# Computed elastic constant C11, elastic constant C12 and volume per atom for crystals that contain mercury

We calculated the elastic constant C11, elastic constant C12 and volume per atom of 16 crystals that contain mercury with PBE as implemented in VASP 6.6.1, and the table that follows reports the values obtained.

| crystal | C11 (GPa) | C12 (GPa) | volume per atom (Å³) |
|---|---|---|---|
| HgReO3 (cubic perovskite) | 328.45 | 159 | 12.428 |
| HgPd3C (Pm-3m) | 229.24 | 133 | 14.803 |
| Be2HgTe2S (P3m1) | 55.41 | 47 | 23.959 |
| AgHgO (P4/mmm) | 62.78 | 45 | 18.839 |
| HgSiBiN (P3m1) | 83.70 | 39 | 23.760 |
| ZnHg2Te2S (P3m1) | 45.98 | 38 | 31.119 |
| Hg2Sn (antifluorite) | 37.25 | 31 | 29.761 |
| Hg4Te3Se (P3m1) | 52.61 | 30 | 35.402 |
| Mg2HgTe2S (P3m1) | 60.59 | 29 | 31.154 |
| MgHg2Te2Se (P3m1) | 56.56 | 28 | 33.848 |
| Cd2HgSe2S (I-4m2) | 71.99 | 28 | 28.851 |
| Mg2Zn2HgTe5 (R3m) | 60.22 | 26 | 32.921 |
| ZnHgTeS (P-4m2) | 76.49 | 24 | 28.007 |
| Be2HgTe2Se (I-4m2) | 91.35 | 23 | 24.906 |
| RbHgCl3 (cubic perovskite) | 45.92 | 20 | 30.843 |
| RbHgBr3 (cubic perovskite) | 38.65 | 16 | 36.026 |

The volume per atom and the elastic constant C11 broadly move in opposite directions, so that crystals whose volume per atom is larger usually have a lower elastic constant C11. Not all crystals follow the trend, as MgHg2Te2Se and Hg2Sn show. The volume per atom is larger for MgHg2Te2Se (33.848 Å³ versus 29.761 Å³), but the elastic constant C11 of MgHg2Te2Se, 56.56 GPa, is higher than that of Hg2Sn, 37.25 GPa. A second departure from this tendency appears for Mg2HgTe2S and Be2HgTe2S: although Mg2HgTe2S has the larger volume per atom (31.154 Å³ against 23.959 Å³), its elastic constant C11 of 60.59 GPa is higher than the 55.41 GPa found for Be2HgTe2S. Of all the crystals listed, HgReO3 shows the highest elastic constant C11 (328.45 GPa) and Hg2Sn the lowest (37.25 GPa).